Computed densities of states near the Fermi level of selected crystals of two elements

The table below lists the densities of states near the Fermi level of 14 crystals of two elements, calculated with LAK in VASP 6.6.1. Structural relaxation had been done earlier, with PBE. The mean atomic mass follows from the formula, so it is not a calculated result.

```
crystal             mean atomic mass (u)  DOS within 0.2 eV of the Fermi level (states/eV per atom)
HfPt5 (F-43m)                        192                                                      0.483
Pb4As (I4/mmm)                       181                                                      0.426
NiPt (R-3m)                          127                                                      0.396
PtSi (Pnma)                          112                                                      0.226
Cu2Hg (CdI2 type)                    109                                                      0.282
GeSn (zinc blende)                    96                                                      0.009
Ir2Si3 (P-3m1)                        94                                                      0.201
GaMo3 (Pm-3n)                         89                                                      0.427
MgPd3 (I4/mmm)                        86                                                      0.795
Mo3N2 (R-3m)                          63                                                      0.640
CaZn5 (P6/mmm)                        61                                                      0.315
Pd2Si3 (P-3m1)                        59                                                      0.444
LaAl4 (I4/mmm)                        49                                                      0.469
NiSi (P2_13)                          43                                                      0.323
```

No clear connection between the mean atomic mass and the density of states near the Fermi level can be seen among these crystals. MgPd3 shows the highest density of states near the Fermi level in the table (0.795 states/eV per atom), while the lowest belongs to GeSn (0.009 states/eV per atom).